Here are elastic constant C33, elastic constant C12, volume per atom and elastic constant C13 for 9 crystals of three elements. None of these are measured. They were calculated with PBEsol in VASP 6.6.1.

```
crystal           C33 (GPa)  C12 (GPa)  volume per atom (Å³)  C13 (GPa)
HgAs2O6 (P-31m)         154     145.81                 11.61       77.2
ZnSnO2 (I4mm)           156     122.25                 15.93       53.6
YIn4N5 (I4/m)           266     115.32                 12.94      114.2
Zn2CdS3 (P6_3mc)        136      53.22                 21.00       46.8
BaCa2S3 (P-3m1)          95      30.17                 25.45       37.5
Zn2HgTe3 (I-4m2)         64      24.42                 30.04       39.2
K4HgP2 (R-3m)            44      10.64                 34.90        8.5
Cs2HF (R-3m)             26       9.53                 28.29       12.0
Rb3BrCl2 (P-3m1)         22       8.83                 36.65       12.6
```

The volume per atom ranges from 11.61 Å³ for HgAs2O6 to 36.65 Å³ for Rb3BrCl2. There is a tendency here. A higher elastic constant C12 mostly means a smaller volume per atom. Compare ZnSnO2 with YIn4N5. ZnSnO2 has the higher elastic constant C12: 122.25 GPa against 115.32 GPa. Its volume per atom is larger, though: 15.93 Å³ against 12.94 Å³.